Computed mean nearest-neighbour distance, Drude plasma energy and Fermi velocity for crystals that contain copper

The table lists the mean nearest-neighbour distance, Drude plasma energy and Fermi velocity of 15 crystals that contain copper. All values were calculated with PBE in VASP 6.6.1.

```json
[
  {"crystal": "CuAg2Sn (Heusler)", "mean nearest-neighbour distance (Å)": 2.865, "Drude plasma energy (eV)": 6.59, "mean Fermi velocity (×10⁵ m/s)": 11.59},
  {"crystal": "InCu2Sb (P-6m2)", "mean nearest-neighbour distance (Å)": 2.629, "Drude plasma energy (eV)": 6.88, "mean Fermi velocity (×10⁵ m/s)": 9.73},
  {"crystal": "Cu3Pt (Fm-3m)", "mean nearest-neighbour distance (Å)": 2.568, "Drude plasma energy (eV)": 6.40, "mean Fermi velocity (×10⁵ m/s)": 7.56},
  {"crystal": "AlCuPt (P3m1)", "mean nearest-neighbour distance (Å)": 2.571, "Drude plasma energy (eV)": 6.83, "mean Fermi velocity (×10⁵ m/s)": 6.93},
  {"crystal": "YInCu2 (Heusler)", "mean nearest-neighbour distance (Å)": 2.882, "Drude plasma energy (eV)": 4.86, "mean Fermi velocity (×10⁵ m/s)": 6.75},
  {"crystal": "Al2CoCu (Heusler)", "mean nearest-neighbour distance (Å)": 2.528, "Drude plasma energy (eV)": 6.10, "mean Fermi velocity (×10⁵ m/s)": 5.43},
  {"crystal": "Al2NiCu (R3m)", "mean nearest-neighbour distance (Å)": 2.498, "Drude plasma energy (eV)": 5.88, "mean Fermi velocity (×10⁵ m/s)": 5.17},
  {"crystal": "Al2CoCu (P-6m2)", "mean nearest-neighbour distance (Å)": 2.504, "Drude plasma energy (eV)": 5.31, "mean Fermi velocity (×10⁵ m/s)": 4.17},
  {"crystal": "Cu3Rh (R-3m)", "mean nearest-neighbour distance (Å)": 2.575, "Drude plasma energy (eV)": 6.52, "mean Fermi velocity (×10⁵ m/s)": 4.12},
  {"crystal": "TiCuRuW (P4mm)", "mean nearest-neighbour distance (Å)": 2.609, "Drude plasma energy (eV)": 3.54, "mean Fermi velocity (×10⁵ m/s)": 3.63},
  {"crystal": "Ni2CuMo (P-6m2)", "mean nearest-neighbour distance (Å)": 2.557, "Drude plasma energy (eV)": 5.27, "mean Fermi velocity (×10⁵ m/s)": 3.41},
  {"crystal": "NiCu2Pt (P3m1)", "mean nearest-neighbour distance (Å)": 2.564, "Drude plasma energy (eV)": 5.62, "mean Fermi velocity (×10⁵ m/s)": 3.20},
  {"crystal": "Ti2AlCu (Pmmm)", "mean nearest-neighbour distance (Å)": 2.658, "Drude plasma energy (eV)": 4.53, "mean Fermi velocity (×10⁵ m/s)": 2.99},
  {"crystal": "NiCu2Ru (Pmm2)", "mean nearest-neighbour distance (Å)": 2.542, "Drude plasma energy (eV)": 4.17, "mean Fermi velocity (×10⁵ m/s)": 2.26},
  {"crystal": "NiCu (I4_1/amd)", "mean nearest-neighbour distance (Å)": 2.518, "Drude plasma energy (eV)": 3.71, "mean Fermi velocity (×10⁵ m/s)": 2.01}
]
```

As a rule, a higher Fermi velocity comes with a higher Drude plasma energy here, with some exceptions. YInCu2 and Cu3Rh go against this. YInCu2 has the higher Fermi velocity (6.75 ×10⁵ m/s against 4.12 ×10⁵ m/s), yet its Drude plasma energy is lower (4.86 eV against 6.52 eV). TiCuRuW and Ti2AlCu are another exception. TiCuRuW has the higher Fermi velocity (3.63 ×10⁵ m/s against 2.99 ×10⁵ m/s), yet its Drude plasma energy is lower than that of Ti2AlCu: 3.54 eV against 4.53 eV. Crystals that contain platinum (3 of them) average 6.28 eV in Drude plasma energy, against 5.28 eV for the remainder.